This table covers 8 single layers. For each, it gives the maximum atomic spin moment, electron affinity and ionisation energy. We calculated them with LDA in GPAW.

```
crystal      max. spin moment of an atom (μB)  electron affinity (eV)  ionisation energy (eV)
MnSnP2Se5S                              3.913                     4.5                     4.9
MnSnP2Se6                               3.902                     4.5                     4.9
MnSnP2Se4S2                             3.922                     4.5                     5.0
MnSnP2S6                                3.960                     4.7                     5.4
Cr2SiGeTe6                              2.734                     4.9                     5.0
CrGeTe3                                 2.725                     4.9                     5.0
CrCl3                                   2.650                     5.0                     6.5
CrSBr                                   2.663                     5.3                     5.7
```

MnSnP2S6 has the largest maximum atomic spin moment in the table, 3.960 μB. CrCl3 has the smallest, 2.650 μB. There is an inverse trend between the electron affinity and the maximum atomic spin moment. Crystals with a larger electron affinity mostly show a smaller maximum atomic spin moment. MnSnP2S6 and MnSnP2Se5S break the pattern. The electron affinity is 4.7 eV for MnSnP2S6 and 4.5 eV for MnSnP2Se5S. The maximum atomic spin moment is 3.960 μB for MnSnP2S6 and 3.913 μB for MnSnP2Se5S, so that of MnSnP2S6 is larger. The 4 crystals that contain chromium have a mean maximum atomic spin moment of 2.693 μB. The others have a mean of 3.924 μB.